**Point defects in crystals that contain selenium: defect formation energy and density of states near the Fermi level**

Calculations with r2SCAN+D3(BJ), run in the unnamed plane-wave code, provide the defect formation energy and density of states near the Fermi level of the 8 point defects in crystals that contain selenium in the table below.

```
crystal	crystal structure	defect	defect formation energy (eV)	DOS within 0.4 eV of the Fermi level (states/eV per atom)
Hf2TeSe2S	Pm	S-on-Se antisite (site 2 of 2), cell of 24 atoms	-0.5	0.053
Hf3SnSe8	P-3m1	Se vacancy (next to 3 Hf), cell of 35 atoms	2.2	0.122
Hf5Te3Se7	P3m1	Hf vacancy (site 3 of 5), cell of 59 atoms	6.5	0.184
TaSn2Se4S2	P3m1	Ta vacancy, cell of 35 atoms	3.0	0.214
Pt5Te2Se8	P-3m1	Pt vacancy (site 2 of 3), cell of 44 atoms	2.2	0.247
TaWSeS3	P3m1	S vacancy (site 2 of 6), cell of 35 atoms	4.0	0.363
HfTaTeSe3	Pm	Te-on-Se antisite (site 4 of 6), cell of 24 atoms	0.9	0.401
TiSe2	P6_3mc	Cu interstitial, cell of 25 atoms	0.1	0.405
```

Of all entries, the Cu interstitial in TiSe2 has the highest density of states near the Fermi level, at 0.405 states/eV per atom, and the S-on-Se antisite in Hf2TeSe2S the lowest density of states near the Fermi level, at 0.053 states/eV per atom. In this table, the defect formation energy and the density of states near the Fermi level show no clear relation. On average, the density of states near the Fermi level is 0.326 states/eV per atom for the 3 crystals that contain tantalum and 0.202 states/eV per atom for the rest. All defects here carry no charge, and their energies assume that atoms are exchanged with the pure elements.